## Minimum direct gap, density and mean nearest-neighbour distance of crystals that contain zinc

The table lists the minimum direct gap, density and mean nearest-neighbour distance of 17 crystals that contain zinc, as calculated with r2SCAN in VASP.

| crystal | minimum direct gap (eV) | density (g/cm³) | mean nearest-neighbour distance (Å) |
|---|---|---|---|
| ZnSiO3 (Amm2) | 3.493 | 3.63 | 1.6988 |
| Zn2SiGeN4 (P2_1) | 3.178 | 5.51 | 1.8403 |
| CaZn3O4 (R3m) | 1.445 | 4.74 | 1.9926 |
| MgSc4ZnO8 (F-43m) | 4.185 | 3.93 | 2.0506 |
| Sc3Zn2InO8 (R-3m) | 3.570 | 4.95 | 2.0545 |
| ZnSnO2 (I-42d) | 0.321 | 5.86 | 2.0789 |
| ZnSnO2 (I4mm) | 1.657 | 5.64 | 2.0915 |
| ZnCd2O3 (P-3m1) | 0.618 | 7.80 | 2.2622 |
| MgZn3Cl8 (Immm) | 3.706 | 3.29 | 2.4177 |
| Zn3As2 (Ia-3) | 0.422 | 5.65 | 2.4491 |
| Mg5ZnS6 (C2/m) | 2.766 | 3.03 | 2.5750 |
| ZnCd4Se5 (I-4m2) | 1.105 | 5.48 | 2.6021 |
| Zn2SiSnSb4 (I-4) | 0.550 | 5.38 | 2.6452 |
| ZnTe (P3m1) | 1.800 | 5.61 | 2.6460 |
| ZnCdTe2 (R3m) | 1.216 | 5.65 | 2.6967 |
| ZnCdTe2 (I-42d) | 1.419 | 5.67 | 2.6990 |
| K6ZnTe4 (P6_3mc) | 1.989 | 3.12 | 3.1501 |

Density and minimum direct gap tend to run in opposite directions: where the density is higher, the minimum direct gap is mostly smaller. Zn2SiGeN4 and CaZn3O4 go against this. Although the density of Zn2SiGeN4 (5.51 g/cm³) is higher than that of CaZn3O4 (4.74 g/cm³), a larger minimum direct gap is obtained for Zn2SiGeN4: 3.178 eV against 1.445 eV. Averaged over the 3 crystals that contain magnesium, the density is 3.42 g/cm³. For the remaining crystals, the average is 5.33 g/cm³. The highest density in the table is found for ZnCd2O3 (7.80 g/cm³), the lowest for Mg5ZnS6 (3.03 g/cm³). Although the density is nearly the same for Zn2SiGeN4 (5.51 g/cm³) and ZnCd4Se5 (5.48 g/cm³), their minimum direct gap is not: 3.178 eV for Zn2SiGeN4, 1.105 eV for ZnCd4Se5.

Calculations like these leave open whether all listed crystals can be made, since some of them exist only on paper.